**The calculated defect formation energy and maximum shift of a host atom of a set of point defects in crystals that contain oxygen**

The table below lists the defect formation energy and maximum shift of a host atom of 14 point defects in crystals that contain oxygen, all calculated with PBE in VASP.

| crystal | crystal structure | defect | defect formation energy (eV) | max. shift of a host atom (Å) |
|---|---|---|---|---|
| AlGaIn2O6 | P-6m2 | Al interstitial, cell of 31 atoms | 1.39 | 2.04 |
| MgCdSn2O6 | R3 | Mg interstitial, cell of 41 atoms | 0.32 | 0.43 |
| BiSbAs2O10 | P-1 | O vacancy (site 3 of 5), cell of 27 atoms | 0.51 | 0.34 |
| In2CdO4 | spinel | O vacancy, cell of 27 atoms | 3.53 | 0.34 |
| CoNi2TeO6 | R3 | Te-on-Ni antisite (site 1 of 2), cell of 40 atoms | 2.42 | 0.26 |
| HfTiO4 | P-42_1m | H interstitial, cell of 25 atoms | 0.57 | 0.25 |
| Hf3TiO8 | I-42m | O vacancy (4-fold site), cell of 23 atoms | 5.66 | 0.20 |
| ZrHfTi2O8 | Pm | O vacancy (site 5 of 8), cell of 23 atoms | 5.14 | 0.19 |
| ZrHfGe2O8 | I-4 | Li interstitial, cell of 25 atoms | 1.32 | 0.19 |
| SiGeO4 | Cmmm | O vacancy (next to 2 Ge and 1 Si), cell of 23 atoms | 4.38 | 0.17 |
| HfSnO4 | Cmmm | O vacancy (next to 1 Hf and 2 Sn), cell of 23 atoms | 4.20 | 0.15 |
| SiGe2SnO8 | Pmmm | Sn-on-Ge antisite (site 2 of 2), cell of 36 atoms | 0.72 | 0.14 |
| Sc2CO | P-6m2 | Li interstitial, cell of 33 atoms | 0.52 | 0.13 |
| Cu2O | Pn-3m | Cu vacancy, cell of 23 atoms | -0.13 | 0.08 |

The Al interstitial in AlGaIn2O6 has the largest maximum shift of a host atom in the table, 2.04 Å, and the Cu vacancy in Cu2O the smallest maximum shift of a host atom, 0.08 Å. As far as this table goes, the defect formation energy and the maximum shift of a host atom seem to be unrelated.